## Table of density of states near the Fermi level, volume per atom and density for crystals of three elements

Listed here are 7 crystals of three elements together with their density of states near the Fermi level, volume per atom and density, which were obtained from LDA calculations in the unnamed plane-wave code.

```
crystal,structure,DOS within 0.2 eV of the Fermi level (states/eV per atom),volume per atom (Å³),density (g/cm³)
Si4GeC3,Amm2,0.11,12.247,3.75
Si5Ge2C3,Imm2,0.19,14.188,3.77
Si4Ge3C,Cm,0.09,17.572,4.04
TiNbC2,P4/mmm,0.31,10.305,6.64
Co3NiSi4,R3,0.38,10.399,6.94
LaMnGe,P4/nmm,1.09,19.700,7.49
TaAsCl,R3m,0.53,18.873,8.54
```

There is a general tendency for the density of states near the Fermi level to be higher where the density is higher. An exception is Si4Ge3C: its density (4.04 g/cm³) is higher than that of Si4GeC3 (3.75 g/cm³), yet its density of states near the Fermi level, 0.09 states/eV per atom, is lower than that of Si4GeC3 (0.11 states/eV per atom). On average, crystals that contain carbon (4 of them) show a density of states near the Fermi level of 0.17 states/eV per atom, and the others one of 0.67 states/eV per atom. The lowest density of states near the Fermi level is found for Si4Ge3C (0.09 states/eV per atom), the highest density of states near the Fermi level for LaMnGe (1.09 states/eV per atom). Compared with measurement, LDA usually underestimates volumes slightly and so overestimates densities slightly.